Using VASP 6.6.1 with r2SCAN, we computed the defect formation energy and maximum gap near the Fermi level of 7 hydrogen interstitials, and the table reports the results.

| crystal | crystal structure | defect | defect formation energy (eV) | max. gap near the Fermi level (eV) |
|---|---|---|---|---|
| SiGeO4 | I4_1md | H interstitial, cell of 49 atoms | 3.62 | 4.0 |
| SiGe3Sn2N8 | R3m | H interstitial, cell of 29 atoms | 1.72 | 1.9 |
| SiC | P3m1 | H interstitial, cell of 41 atoms | 3.42 | 1.8 |
| Cs2AgBiF6 | Fm-3m | H interstitial, cell of 31 atoms | 2.15 | 1.7 |
| GaP | R-3m | H interstitial, cell of 29 atoms | 1.86 | 0.9 |
| ZrSnS4 | Imma | H interstitial, cell of 25 atoms | 0.14 | 0.7 |
| Al2InSb3 | I-4m2 | H interstitial, cell of 31 atoms | 1.55 | 0.6 |

As a rule, though not without exceptions, the crystals with the larger maximum gaps near the Fermi level also show the higher defect formation energies. An example that departs from the trend is the H interstitial in SiGe3Sn2N8. Its maximum gap near the Fermi level of 1.9 eV lies above the 1.7 eV of the H interstitial in Cs2AgBiF6, yet its defect formation energy is lower: 1.72 eV against 2.15 eV. The defects are neutral, and their energies are given for atoms exchanged with the pure elements.